I calculated the band gaps of 8 crystals that contain lutetium with r2SCAN in VASP and list the results in the table below. Before these calculations, I relaxed the crystal structures with a different method, PBE. The mean atomic mass in the table is not a result of the calculations but follows directly from each formula.

```
crystal             band gap (eV)  mean atomic mass (u)
LaLuCl2O2 (Imma)             5.00                  69.5
LuZrSb (I4/mmm)              0.00                 129.3
LaLu3Cl4O4 (I4mm)            4.96                  72.5
LuAlBi2O6 (P4/mmm)           0.48                  71.6
LuNbSi2O8 (I-4m2)            3.11                  37.7
LuMnCoO4 (R3m)               0.00                  50.4
LuCo3P2 (P6/mmm)             0.00                  69.0
Lu4S5O (Cm)                  2.23                  87.6
```

Although the mean atomic mass of LaLu3Cl4O4 (72.5 u) is close to that of LuAlBi2O6 (71.6 u), their band gaps differ markedly, at 4.96 eV and 0.48 eV. The band gap does not follow the mean atomic mass in any clear way here.